The following 9 crystals of three elements are listed with their effective electron mass and band gap, as calculated in VASP with rSCAN. All crystal structures come from a prior relaxation with PBE+D3(BJ).

```
crystal    structure  electron mass (mₑ)  band gap (eV)
GaInSe2       P6_3mc                 0.1            0.8
B2PN            Cmm2                 0.4            0.8
SiGeN2           R3m                 0.5            2.0
Sb3AsO6         P2_1                 1.1            3.3
BaSiN2           R3m                 0.3            1.1
In4Se3S         P3m1                 0.1            0.8
Al4Se3S         P3m1                 0.7            1.5
Sb3As5O12         P1                 1.0            3.6
SiPbN2           R3m                 0.4            1.3
```

The table shows a tendency toward a larger band gap in crystals with a larger effective electron mass. B2PN and BaSiN2 depart from this. The effective electron mass of B2PN is larger (0.4 mₑ against 0.3 mₑ), but its band gap is smaller (0.8 eV against 1.1 eV). Of the crystals listed, 3 contain selenium. Their mean band gap is 1.0 eV, against 2.0 eV for the others.